# Computed surface energy, minimum direct gap and electron affinity of selected films that contain zinc

The table below gives the surface energy, minimum direct gap and electron affinity of 14 films that contain zinc. All values were calculated with PBEsol in Quantum ESPRESSO.

```
crystal	crystal structure	film	surface energy (J/m²)	minimum direct gap (eV)	electron affinity (eV)
V2Zn2O7(110)	C2/m	15.1 Å	0.46	2.262	5.29
MgZn4O5(100)	I-4	14.4 Å	1.75	1.157	4.87
ZnSiN2(11-20)	R3m	6.1 Å	1.27	1.527	4.24
MgZn2O3(100)	C2	14.5 Å	1.21	1.601	4.00
Zn4CdSe5(100)	I-4m2	6.1 Å	0.42	1.660	3.88
Mg4ZnO5(100)	C2/m	4.3 Å	3.01	0.615	3.84
Li2ZnGeO4(010)	C2/m	4.4 Å	1.41	1.691	3.80
Zn2Cd3S5(010)	Cm	4.0 Å	0.37	2.273	3.70
ZnBeTeS(010)	Cm	9.7 Å	0.34	2.037	3.70
MgZnSe2(11-20)	R3m	6.1 Å	0.47	2.268	3.55
MgZn2CdTe4(010)	Cm	8.8 Å	0.30	1.847	3.53
Mg2Zn2SeS3(11-20)	P3m1	9.8 Å	0.51	2.491	3.46
MgZn2Te2Se(100)	Imm2	4.3 Å	0.29	2.435	3.17
MgZnTe2(11-20)	P3m1	4.4 Å	0.28	2.829	3.01
```

The surface energy ranges from 0.28 J/m² for MgZnTe2(11-20) to 3.01 J/m² for Mg4ZnO5(100). There is a tendency for the minimum direct gap to be smaller when the surface energy is higher. One exception is Mg2Zn2SeS3(11-20). Its surface energy is higher than that of MgZn2CdTe4(010) (0.51 J/m² against 0.30 J/m²), and still its minimum direct gap, at 2.491 eV, is larger than that of MgZn2CdTe4(010), at 1.847 eV. Averaged over the 5 crystals that contain oxygen, the surface energy is 1.57 J/m². The remaining crystals give a mean of 0.47 J/m².